# Ionisation energy, minimum direct gap and electron affinity across films that contain zirconium

The table below lists ionisation energy, minimum direct gap and electron affinity for 6 films that contain zirconium. These are calculated values, obtained with r2SCAN using the unnamed plane-wave code. The atomic positions and cell shapes were taken from a prior PBEsol relaxation.

| crystal | crystal structure | film | ionisation energy (eV) | minimum direct gap (eV) | electron affinity (eV) |
|---|---|---|---|---|---|
| Sr2ZrHfO6(100) | I4/m | 8.6 Å | 6.1 | 4.229 | 1.91 |
| ZrTiPb2O6(010) | Amm2 | 16.0 Å | 5.7 | 2.905 | 2.81 |
| ZrS2(001) | P2_1/c | 15.6 Å | 5.6 | 1.363 | 4.41 |
| Zr4P4C(100) | I4/mmm | 4.6 Å | 4.3 | 0.692 | 3.63 |
| ZrSe2(100) | P2_1/c | 19.2 Å | 5.8 | 0.529 | 5.28 |
| Zr2AuIrSn2(11-20) | R3m | 4.5 Å | 4.2 | 0.266 | 3.91 |

At the top end of the ionisation energy column sits Sr2ZrHfO6(100) with 6.1 eV. At the bottom end sits Zr2AuIrSn2(11-20) with 4.2 eV. If you compare ionisation energies and minimum direct gaps, the crystals with the higher ionisation energies mostly also have the larger minimum direct gaps. An example that does not fit is ZrSe2(100) against ZrS2(001): 5.8 eV against 5.6 eV in ionisation energy, but 0.529 eV against 1.363 eV in minimum direct gap, so the minimum direct gap of ZrSe2(100) is smaller.